**Calculated defect formation energy, outward shift of the neighbours and maximum shift of a host atom for point defects in crystals that contain titanium**

We start from 8 point defects in crystals that contain titanium. For each of them the table gives the defect formation energy, outward shift of the neighbours and maximum shift of a host atom, calculated at the PET-OMat-S+D3(BJ) level with UPET.

```
crystal     crystal structure                                                                defect  defect formation energy (eV)  mean outward shift of neighbours (Å)  max. shift of a host atom (Å)
Ba2ZrTiO6               Fm-3m                                   Ti-on-Zr antisite, cell of 40 atoms                         1.060                                  −0.1                          0.154
TiSn2Se6                P-3m1                                   Sn-on-Ti antisite, cell of 36 atoms                         2.095                                   0.1                          0.130
TiPtGe           half-Heusler                                          Pt vacancy, cell of 23 atoms                         3.220                                  −0.2                          0.214
Zr2TiSe4S2               P3m1                            Se vacancy (site 4 of 4), cell of 35 atoms                         3.222                                   0.0                          0.039
Ti2Ge2SeS                P4mm      Ge-on-Ti antisite (next to 4 Ge, 1 S and 4 Se), cell of 24 atoms                         3.644                                   0.0                          0.092
Ba2HfTiO6                Amm2                                          Ba vacancy, cell of 29 atoms                         8.951                                   0.1                          0.113
ZrTiS4                  P-3m1  Zr vacancy, +1% biaxial strain in the (0001) plane, cell of 23 atoms                         8.990                                   0.0                          0.049
TiO2                    Fd-3m                                          Ti vacancy, cell of 23 atoms                        16.553                                   0.0                          0.029
```

Compare the maximum shift of a host atom with the defect formation energy: where the first is larger, the second is usually lower. A counterexample is found in the Ba vacancy in Ba2HfTiO6 and the Se vacancy in Zr2TiSe4S2: 0.113 Å against 0.039 Å in maximum shift of a host atom, so the Ba vacancy in Ba2HfTiO6 has the larger maximum shift of a host atom, but 8.951 eV against 3.222 eV in defect formation energy, so its defect formation energy is higher.